Computed values: lattice parameter a and minimum direct gap of crystals of space group P3m1

Below you will find 10 crystals of space group P3m1. Their lattice parameter a and minimum direct gap were calculated with AM05, and Quantum ESPRESSO was the program used. The column with the mean atomic mass is worked out from the formula and is not an output of the calculations.

| crystal | a (Å) | mean atomic mass (u) | minimum direct gap (eV) |
|---|---|---|---|
| Al4SbAs3 | 4.10 | 57 | 0.58 |
| YInN2 | 3.71 | 58 | 0.81 |
| YGaN2 | 3.52 | 47 | 1.13 |
| Be3HgSeS3 | 3.62 | 50 | 1.27 |
| MgZn3Se4 | 4.04 | 67 | 1.45 |
| GaAlP2 | 3.85 | 40 | 1.62 |
| Al2InP3 | 3.97 | 44 | 1.85 |
| YAlN2 | 3.47 | 36 | 2.36 |
| MgZnS2 | 3.90 | 38 | 2.42 |
| GaAlN2 | 3.15 | 31 | 2.69 |

Next, compare mean atomic mass and minimum direct gap. In this table, a higher mean atomic mass usually goes along with a smaller minimum direct gap. Not every pair follows it. Compare MgZn3Se4 and Al4SbAs3: the mean atomic mass of MgZn3Se4 is 67 u, that of Al4SbAs3 is 57 u, but for the minimum direct gap we find 1.45 eV for MgZn3Se4 and 0.58 eV for Al4SbAs3, so the minimum direct gap of MgZn3Se4 is larger. Here is a series in which only one element moves down its group: YAlN2 2.36 eV, YGaN2 1.13 eV, YInN2 0.81 eV. The minimum direct gap drops with each step.